**Density, lattice parameter a and formation energy of crystals of space group C222 that contain cadmium**

Below are the density, lattice parameter a and formation energy of 8 crystals of space group C222 that contain cadmium. All values were calculated with PBEsol using SIESTA.

```
crystal       density (g/cm³)  a (Å)  formation energy (eV/atom)
In8CdPd                 7.622   6.76                     -0.0640
In8CdAu                 8.037   6.92                     -0.0109
In8CdNi                 7.551   6.67                      0.0217
In8CdPt                 8.200   6.73                     -0.0773
La2Mg7Cd                3.533   6.23                     -0.0151
La2Mg5Cd3               4.816   6.23                     -0.0879
ZnCd3HgTe4Se            6.322   6.32                     -0.2730
In8CdFe                 7.416   6.90                      0.1398
```

Here is the lattice parameter a along one group: In8CdNi 6.67 Å, In8CdPd 6.76 Å, In8CdPt 6.73 Å. It neither rises nor falls all the way. As a rough rule here, the higher the density, the larger the lattice parameter a. The trend does not hold for In8CdPt compared with In8CdFe. With 8.200 g/cm³ against 7.416 g/cm³, In8CdPt has the higher density, but its lattice parameter a of 6.73 Å is smaller than that of In8CdFe, which is 6.90 Å. The 5 crystals that contain indium have a mean lattice parameter a of 6.80 Å, compared with 6.26 Å for the rest.